This table holds calculated band gaps for 7 crystals of three elements. The method was MS0, run in VASP. Structural relaxation was done first, with r2SCAN+D3(BJ), not with the method used for the values here. Bear in mind that the mean atomic mass is not a computed value. The formula fixes it.

```
crystal  structure  mean atomic mass (u)  band gap (eV)
ZnSi2H6     P2_1/c                    14            3.0
ZnGe2H6     P2_1/c                    24            2.9
H2Se6C7        P-1                    37            1.3
HfPtS4       P-3m1                    84            0.9
HfTeSe      P2_1/m                   128            0.0
TiTeSe      P2_1/m                    85            0.0
SnTeSe      P2_1/m                   108            0.0
```

For the 3 crystals that contain hydrogen, the band gap averages 2.4 eV. For all the others it averages 0.2 eV. Compare the mean atomic mass with the band gap. In most cases the crystal whose mean atomic mass is higher has the smaller band gap.